**Calculated band gap and maximum zone-centre phonon frequency without LO shift for crystals that contain gallium**

For 16 crystals that contain gallium, the band gap and maximum zone-centre phonon frequency without LO shift were calculated with vdW-DF-cx in SIESTA 5.4.2, and the results are collected below.

```
crystal            band gap (eV)  max. phonon at Γ, no LO shift (cm⁻¹)
GaIr (CsCl type)           0.000                                   160
Ga2Te2Se (R-3m)            0.000                                   179
GaIn2Sb3 (Imm2)            0.000                                   209
GaSb (wurtzite)            0.000                                   225
GaRu (CsCl type)           0.000                                   226
GaInSbAs (R3m)             0.000                                   239
GaInSe2 (P6_3mc)           0.344                                   268
GaSe (P6_3/mmc)            0.797                                   304
GaInS2 (P6_3mc)            0.955                                   327
Sc2GaInS6 (R3)             1.587                                   344
GaP (zinc blende)          1.567                                   352
GaP (wurtzite)             1.286                                   363
GaAgO2 (R-3m)              0.587                                   654
GaCuO2 (R-3m)              0.832                                   693
GaInCu2O4 (P-3m1)          0.375                                   718
ScGaCu2O4 (P-3m1)          1.006                                   737
```

The maximum zone-centre phonon frequency without LO shift ranges from 160 cm⁻¹ for GaIr up to 737 cm⁻¹ for ScGaCu2O4. Crystals with a larger band gap tend to have a higher maximum zone-centre phonon frequency without LO shift as well. One exception is Sc2GaInS6, which has a larger band gap than GaInCu2O4 (1.587 eV against 0.375 eV) but a lower maximum zone-centre phonon frequency without LO shift (344 cm⁻¹ against 718 cm⁻¹).

The calculations treat all candidates alike, but they do not show whether each can be made, and some of these crystals are purely hypothetical.